Computed band gaps of crystals of space group R-3m that contain bromine

The band gaps of 6 crystals of space group R-3m that contain bromine were determined by PBEsol calculations in the unnamed code and are presented below. The mean atomic mass is fixed by the chemical formula and therefore does not depend on the calculations.

| crystal | band gap (eV) | mean atomic mass (u) |
|---|---|---|
| NiBr2 | 0.47 | 72.83 |
| ZnBr2 | 3.22 | 75.06 |
| Br | 0.00 | 79.90 |
| CdBr2 | 2.86 | 90.74 |
| Cs2BrF | 4.38 | 91.18 |
| Cs2IBr | 3.92 | 118.16 |

Among the crystals considered, Cs2BrF has the largest band gap (4.38 eV), while Br has the smallest (0.00 eV). With some exceptions, the crystals with a higher mean atomic mass also show a larger band gap. This tendency is not without exceptions. Although Br has the higher mean atomic mass (79.90 u against 72.83 u for NiBr2), its band gap of 0.00 eV is smaller than that of NiBr2, 0.47 eV.